Formation energy, net spin moment per atom and volume per atom of crystals that contain iron: calculated values

We calculated the formation energy, net spin moment per atom and volume per atom of 13 crystals that contain iron with PBE+U, running VASP, and the values are set out in the table below. The mean atomic mass listed in the table followed from the formula alone, not from the calculations. It should be kept in mind that some of these crystals existed only on paper, and calculations of this kind did not establish whether each could be made.

```
crystal      structure  formation energy (eV/atom)  mean atomic mass (u)  net moment per atom (μB)  volume per atom (Å³)
Cs5MnFe2O6       I-42d                       -1.54                  66.2                     0.857                  23.7
RbFeSnO4          P31c                       -1.84                  46.3                     0.000                  20.1
Ba2FeSn2O7     P-42_1m                       -2.32                  56.7                     0.000                  19.1
EuFe6Re6          Immm                        0.16                 123.4                     0.391                  15.0
Sr3LuFeO6         R-3c                       -3.04                  53.6                     0.000                  14.5
Na2FeCoF7         Imma                       -2.74                  26.7                     0.182                  13.3
NaCdFe2F9         C2/c                       -2.67                  32.2                     0.000                  13.0
FePtSn2O6         Cmmm                       -1.66                  58.4                     0.400                  12.7
MnFe2As2O10       Fddd                       -1.52                  31.8                     0.867                  12.0
Fe3WO6             P-1                       -1.81                  44.7                     0.000                  12.0
MnIn2FeO6       P2_1/c                       -1.87                  43.6                     0.000                  11.4
Zn3Fe8NiO16       Pmm2                       -1.70                  34.2                     0.071                  11.1
Mn3Fe4PbO12       Immm                       -1.73                  39.4                     0.164                  10.8
```

Where the formation energy was higher, the net spin moment per atom was mostly larger too. This did not hold for Fe3WO6 and Na2FeCoF7. The formation energy of Fe3WO6 was higher (-1.81 eV/atom against -2.74 eV/atom), while its net spin moment per atom was smaller (0.000 μB against 0.182 μB).